The density and volume per atom of crystals that contain niobium from calculation

Each row of the table is one of 10 crystals that contain niobium. The columns give the density and volume per atom. All entries were obtained with LDA in VASP.

| crystal | structure | density (g/cm³) | volume per atom (Å³) |
|---|---|---|---|
| Rb2NbF6 | Fm-3m | 4.3 | 16.13 |
| LiNbO3 | R3c | 4.8 | 10.13 |
| TiNbB2 | Amm2 | 6.4 | 10.59 |
| NbTe2 | CdI2 type | 7.8 | 24.79 |
| NbC | rock salt | 8.0 | 10.84 |
| NbZn3 | Cu3Au type | 8.5 | 14.18 |
| Nb3Sb | Pm-3n | 9.4 | 17.64 |
| Nb5Pd3 | I4/mmm | 10.2 | 15.92 |
| NbRu | CsCl type | 10.6 | 15.21 |
| NbRu3 | P-6m2 | 11.6 | 14.12 |

NbTe2 has the largest volume per atom of the table, 24.79 Å³. LiNbO3 has the smallest, 10.13 Å³. No clear tendency links the density to the volume per atom here. The density in g/cm³ is 1.6605 times a quotient. The numerator is the mean atomic mass in u. The denominator is the volume per atom in Å³.